Included here are 8 crystals of space group P-6m2 that contain carbon, each with its density of states near the Fermi level and mean nearest-neighbour distance. The calculations were carried out in CP2K at the PBE level.

```
crystal     DOS within 0.2 eV of the Fermi level (states/eV per atom)  mean nearest-neighbour distance (Å)
Zr4ZnPbC2                                                       0.537                                2.517
ScTiInC                                                         0.625                                2.422
Nb4ZnPbC2                                                       0.503                                2.400
Cd3Sn3B2C2                                                      0.257                                2.357
TiNbAlC                                                         0.351                                2.321
Nb2MoCN2                                                        0.320                                2.202
ZrW4C5                                                          0.345                                2.199
Nb2WCN2                                                         0.269                                2.191
```

- At 2.517 Å, the mean nearest-neighbour distance of Zr4ZnPbC2 is the largest in the table, whereas that of Nb2WCN2, at 2.191 Å, is the smallest.
- As a rule, though not without exception, a higher density of states near the Fermi level is accompanied by a larger mean nearest-neighbour distance in this set.
- One counter-example is ZrW4C5, whose density of states near the Fermi level of 0.345 states/eV per atom is higher than the 0.257 states/eV per atom of Cd3Sn3B2C2. Even so, its mean nearest-neighbour distance is smaller, at 2.199 Å compared with 2.357 Å.